The values in this table come from SevenNet-l3i5 calculations in SevenNet and cover the mean nearest-neighbour distance, Young's modulus and bulk modulus of 7 crystals of space group I-42m that contain oxygen.

\begin{tabular}{lrrr}
\hline
crystal & mean nearest-neighbour distance (Å) & Young's modulus (GPa) & bulk modulus (GPa) \\
\hline
Al4CN2O & 1.9209 & 223 & 171.32 \\
Ba6SiGeO10 & 2.1653 & 87 & 68.34 \\
LiAg2AsO4 & 1.9627 & 30 & 63.78 \\
KLi2AsO4 & 1.9359 & 72 & 50.02 \\
KNa2AsO4 & 2.0161 & 49 & 40.29 \\
Cs3NbO8 & 1.9349 & 20 & 20.99 \\
Rb3NaO12 & 1.7466 & 15 & 15.29 \\
\hline
\end{tabular}

The highest Young's modulus belongs to Al4CN2O (223 GPa), the lowest to Rb3NaO12 (15 GPa). Where the Young's modulus is higher, the bulk modulus is mostly higher too. The tendency does not hold between KLi2AsO4 and LiAg2AsO4: the Young's modulus is 72 GPa for KLi2AsO4 and 30 GPa for LiAg2AsO4, but the bulk modulus is 50.02 GPa for KLi2AsO4 and 63.78 GPa for LiAg2AsO4, so KLi2AsO4 has the lower bulk modulus.